## The formation energy, lattice parameter b and mean nearest-neighbour distance of crystals of space group Immm as calculated

Calculations with r2SCAN+D3(BJ)-ATM in the unnamed code supply the formation energy, lattice parameter b and mean nearest-neighbour distance of 7 crystals of space group Immm, and the table collects the results.

```
crystal   formation energy (eV/atom)  b (Å)  mean nearest-neighbour distance (Å)
Ir3WO8                        -1.268  6.384                               1.9589
WSi3O8                        -2.502  5.936                               1.7946
Ti3WO8                        -2.999  6.516                               1.9575
Zr4GeO10                      -3.156  5.025                               2.1355
Hf3WO8                        -3.209  6.764                               2.0384
Zr4NbO10                      -3.478  5.050                               2.1801
Zr4TiO10                      -3.576  5.026                               2.1474
```

Ir3WO8 stands out with a formation energy of -1.268 eV/atom, the highest in the table, while the formation energy of Zr4TiO10, at -3.576 eV/atom, is the lowest. As a tendency, the crystals whose formation energy is higher show a smaller mean nearest-neighbour distance, even if a few do not fit. Compare Ir3WO8 with WSi3O8: Ir3WO8 has the higher formation energy, -1.268 eV/atom against -2.502 eV/atom, while its mean nearest-neighbour distance of 1.9589 Å is larger than the 1.7946 Å of WSi3O8.